**Computed electron affinity and band gap of selected films that contain nitrogen**

This table gives electron affinity and band gap for 10 films that contain nitrogen. None of these values are measured. They come from optB88-vdW calculations carried out in CP2K. All structures used here were first relaxed with PBEsol.

```
crystal,crystal structure,film,electron affinity (eV),band gap (eV)
Ga2PN(11-20),R3m,3.5 Å,3.55,2.37
AlBN2(010),Cm,5.4 Å,3.18,2.13
Sc2Al3B5N10(11-20),–,"7 Å, Sc at the surface",1.68,1.91
Y4InN5(010),Immm,4.8 Å,2.36,1.25
Si3N4(0001),P6_3/m,4.4 Å,4.84,1.23
YSc3InN5(010),Imm2,4.6 Å,2.83,1.14
Sc2AlIn2N5(010),Imm2,9.1 Å,3.36,1.11
ScAlN2(11-20),R-3m,9.1 Å,3.11,0.97
ScGaN2(10-10),R-3m,5.4 Å,2.93,0.93
Y2Sc3N5(010),Immm,9.3 Å,3.41,0.18
```

- For this set of crystals, the band gap does not follow the electron affinity in any obvious way.
- With electron affinities of 3.36 eV and 3.41 eV, Sc2AlIn2N5(010) and Y2Sc3N5(010) are hardly different in this respect. Their band gaps, 1.11 eV and 0.18 eV, are clearly apart.
- The electron affinity is largest for Si3N4(0001) (4.84 eV) and smallest for Sc2Al3B5N10(11-20) (1.68 eV).